The table lists the calculated electron affinity and ionisation energy of 10 films with (001) faces that contain sulfur. All values were obtained with LAK in VASP 6.6.1. The geometries had been relaxed with PBEsol before the present calculations.

```
crystal          crystal structure                     film  electron affinity (eV)  ionisation energy (eV)
Sr3Zn2S5(001)                    –  15 Å, Zn at the surface                   6.036                    6.85
Ge3Sn3S4O8(001)                  –    8 Å, S at the surface                   5.629                    6.65
Sr3Cd2S5(001)                    –  15 Å, Cd at the surface                   5.200                    6.33
SnS2(001)                    Fd-3m                   10.4 Å                   4.869                    6.27
CdS(001)                 rock salt                    5.4 Å                   4.012                    5.63
BaSeS3(001)                 P2_1/m                   13.6 Å                   3.653                    5.26
SrS(001)                         –  15 Å, Sr at the surface                   1.812                    4.87
Sr3Pb2S5(001)                    –  15 Å, Pb at the surface                   3.014                    4.77
PbS(001)                 rock salt                   11.8 Å                   2.669                    4.56
PtSnS(001)                   P2_13                   12.2 Å                   4.360                    4.49
```

In the table, the ionisation energy of Sr3Zn2S5(001) (6.85 eV) is the highest, and that of PtSnS(001) (4.49 eV) the lowest. In most cases, a larger electron affinity goes with a higher ionisation energy. Compared with SrS(001), PtSnS(001) has a larger electron affinity (4.360 eV against 1.812 eV) but an ionisation energy that is lower (4.49 eV against 4.87 eV). This pair runs against the tendency.